Calculations with VASP at the LAK level yielded the mean nearest-neighbour distance, formation energy and Fermi velocity reported below for 8 crystals of two elements.

```
crystal    structure  mean nearest-neighbour distance (Å)  formation energy (eV/atom)  mean Fermi velocity (×10⁵ m/s)
AlCu3          Fm-3m                               2.5393                       −0.16                            12.0
GaSi           I-4m2                               2.5942                        0.50                            11.7
TaC      zinc blende                               2.1001                       −0.25                             8.0
PdSb     zinc blende                               2.6498                       −0.09                             7.7
MoP          WC type                               2.4726                       −0.64                             6.3
Ta3Nb          Fm-3m                               2.9112                        0.00                             5.4
IrW        CsCl type                               2.7296                        0.45                             4.8
TiMo       CsCl type                               2.7779                        0.04                             4.0
```

The mean nearest-neighbour distance is largest for Ta3Nb (2.9112 Å) and smallest for TaC (2.1001 Å). In general, a higher Fermi velocity goes along with a smaller mean nearest-neighbour distance in this set. Not all pairs follow the trend. For AlCu3, the Fermi velocity is higher than for TaC (12.0 ×10⁵ m/s against 8.0 ×10⁵ m/s), while the mean nearest-neighbour distance of AlCu3 (2.5393 Å) is larger than that of TaC (2.1001 Å).